Each row of the table is one of 8 crystals that contain lead, and the columns give the density of states near the Fermi level and mean nearest-neighbour distance. These numbers were not measured but calculated, with r2SCAN+rVV10 in the unnamed plane-wave code.

```
crystal                    DOS within 0.2 eV of the Fermi level (states/eV per atom)  mean nearest-neighbour distance (Å)
Si2Pb3C (I-4m2)                                                                0.189                               2.5195
Hg2PbSe2S (P-3m1)                                                              0.140                               2.8500
CdPbSe2 (P-6m2)                                                                0.278                               2.6946
InPbAsI2 (P-6m2)                                                               0.041                               2.9648
ZnPdRuPb (P4mm)                                                                0.394                               2.7068
Zn2PbSe2S (P-3m1)                                                              0.040                               2.6917
SrPbO3 (cubic perovskite)                                                      0.105                               2.2828
NbSnPbC (R3m)                                                                  0.463                               2.3486
```

It is natural to ask whether the density of states near the Fermi level and the mean nearest-neighbour distance are linked. For the crystals in this table, there is no clear sign that they are. The density of states near the Fermi level spans a range from 0.040 states/eV per atom for Zn2PbSe2S up to 0.463 states/eV per atom for NbSnPbC. These are the lowest and highest values in the table.